Minimum direct gap, effective electron mass and effective hole mass of crystals of space group Pmmm that contain oxygen

For 9 crystals of space group Pmmm that contain oxygen, the minimum direct gap, effective electron mass and effective hole mass were calculated with PBEsol. The calculations were run in Quantum ESPRESSO 7.5, and the results are collected in the table below. The column of mean atomic masses is derived from the formula, not from the calculations.

```
crystal,minimum direct gap (eV),electron mass (mₑ),hole mass (mₑ),mean atomic mass (u)
Si2SnPbO8,0.84,0.220,1.45,43
Zr2SiGeO8,1.40,0.384,2.39,34
BaSrTiSnO6,2.95,0.399,1.10,49
Si3GeO8,3.91,0.433,1.26,24
BaSrZrTiO6,2.40,0.587,1.28,46
Sr4ZrTi3O12,2.14,0.607,1.27,39
BaSrHfTiO6,2.49,0.620,1.22,55
Ti2SiSnO8,1.33,0.778,1.88,31
TiSi2SnO8,1.44,0.824,1.66,29
```

The minimum direct gap ranges from 0.84 eV for Si2SnPbO8 to 3.91 eV for Si3GeO8. The minimum direct gap and the effective hole mass tend to move in opposite directions. Zr2SiGeO8 and Si2SnPbO8 run against this tendency. Zr2SiGeO8 has the larger minimum direct gap (1.40 eV against 0.84 eV), yet its effective hole mass is larger (2.39 mₑ against 1.45 mₑ). Averaged over the 4 crystals that contain tin, the minimum direct gap is 1.64 eV. The remaining crystals average 2.47 eV.